**Crystals that contain cadmium compared by volume per atom and elastic constant C44**

Calculated with LDA in GPAW 26.7.0, the volume per atom and elastic constant C44 of 11 crystals that contain cadmium are collected in the table below.

```
crystal	structure	volume per atom (Å³)	C44 (GPa)
CdO	wurtzite	15.42	18
CdO	zinc blende	15.47	27
Be2CdS3	I-4m2	16.74	50
Cd2AgAu	Heusler	17.46	61
CdAu	CsCl type	17.69	55
Zn2CdSe3	P3m1	23.23	21
ZnCdSe2	P-4m2	24.10	32
Al2CdSe4	I-4	24.32	33
CdPb2Se3	P-3m1	25.33	34
ZnCdTe2	P-4m2	29.52	28
MgZnCdHgTe4	I-4	31.01	22
```

The largest volume per atom in the table belongs to MgZnCdHgTe4 (31.01 Å³), the smallest to CdO (wurtzite) (15.42 Å³). Sorting by elastic constant C44 does not bring the volumes per atom into any recognisable pattern.